Computed bulk modulus and lattice parameter a of crystals of the NiAs type

Here are the bulk modulus and lattice parameter a for 17 crystals of the NiAs type. All values were calculated with PBEsol, using VASP 6.6.1.

```
crystal  bulk modulus (GPa)  a (Å)
WP                      258   3.20
LaTe                     59   4.38
LaAs                     66   4.26
CoGe                    176   3.47
VAs                     158   3.22
VN                      351   2.72
ThBi                     72   4.46
RhSn                    151   3.91
CoAs                    185   3.51
NbAs                    173   3.40
HfSe                    141   3.41
InN                     166   3.25
ScN                     199   3.12
SnTe                     43   4.32
AlRu                    205   2.84
NbCu                    167   3.98
ZnCu                    131   2.63
```

The smallest lattice parameter a belongs to ZnCu, at 2.63 Å. The largest belongs to ThBi, at 4.46 Å. As a rule, a larger lattice parameter a goes with a lower bulk modulus in this table, with some exceptions.

This does not hold for CoAs and ZnCu. Although CoAs has a larger lattice parameter a, 3.51 Å against 2.63 Å, its bulk modulus of 185 GPa is higher than the 131 GPa of ZnCu. CoGe and VAs go against the tendency as well: CoGe has the larger lattice parameter a (3.47 Å against 3.22 Å), yet its bulk modulus of 176 GPa is higher than the 158 GPa of VAs. The 3 crystals that contain nitrogen have a mean lattice parameter a of 3.03 Å, the others one of 3.64 Å.